Table of volume per atom and maximum zone-centre phonon frequency without LO shift for crystals of two elements

For 8 crystals of two elements, the volume per atom and maximum zone-centre phonon frequency without LO shift were calculated with revPBE+D3(BJ), using VASP, and are collected in the following table. The mean atomic mass is listed for reference. It follows from the formula and is not a result of the calculations.

```
crystal,structure,volume per atom (Å³),"max. phonon at Γ, no LO shift (cm⁻¹)",mean atomic mass (u)
NaAu2,cubic Laves,19.6,223,139.0
SnSe2,CdI2 type,24.7,246,92.2
NaIn2,cubic Laves,26.9,198,84.2
NaAg2,cubic Laves,19.9,244,79.6
CaS,zinc blende,30.1,270,36.1
CaS,rock salt,22.1,244,36.1
CaS,P6_3/mmc,27.2,272,36.1
AlP,wurtzite,19.9,451,29.0
```

A tendency can be seen for the maximum zone-centre phonon frequency without LO shift to be lower where the mean atomic mass is higher. An exception is seen with SnSe2 and NaAg2: SnSe2 has the higher mean atomic mass (92.2 u against 79.6 u), yet its maximum zone-centre phonon frequency without LO shift (246 cm⁻¹) is higher than that of NaAg2 (244 cm⁻¹). Of all crystals listed, AlP has the highest maximum zone-centre phonon frequency without LO shift, at 451 cm⁻¹, and NaIn2 the lowest, at 198 cm⁻¹.